## Computed mean nearest-neighbour distance and work function for films with (110) faces

Each of the 14 films with (110) faces below is given with its mean nearest-neighbour distance and work function. These were calculated with PBEsol in VASP.

```
crystal         crystal structure                     film  mean nearest-neighbour distance (Å)  work function (eV)
MoC(110)              zinc blende                    9.9 Å                                 1.98               4.867
CoNiB(110)                   Fmmm                    7.1 Å                                 2.02               4.851
TiTa2W2C5(110)             I4/mmm                    8.8 Å                                 2.09               3.906
Co5W4Si6(110)                   –    9 Å, W at the surface                                 2.30               5.102
NiSiGe(110)          half-Heusler                    5.9 Å                                 2.36               4.877
SrCaN(110)                   P2/m                    9.5 Å                                 2.39               2.270
MnFe3NiPt(110)               P4mm                    3.6 Å                                 2.42               4.696
TiAlNi2(110)              Heusler                    8.2 Å                                 2.44               4.307
Al2NiRu(110)               P4/mmm                    8.4 Å                                 2.48               4.871
MgFeCuMo(110)                P4mm                    3.7 Å                                 2.48               4.154
CoNi2Pt3(110)              P4/mmm                    7.5 Å                                 2.54               5.333
FePt(110)                       –  11 Å, Fe at the surface                                 2.62               5.033
NbTe4(110)                 P4/mcc                    9.2 Å                                 2.82               4.106
CdAg(110)               CsCl type                   14.1 Å                                 2.88               4.417
```

CdAg(110) has the largest mean nearest-neighbour distance in the table, 2.88 Å. MoC(110) has the smallest mean nearest-neighbour distance, 1.98 Å. The mean nearest-neighbour distance and the work function show no clear relation here. SrCaN(110) and MnFe3NiPt(110) nearly match in mean nearest-neighbour distance, at 2.39 Å and 2.42 Å. They differ clearly in work function, at 2.270 eV and 4.696 eV.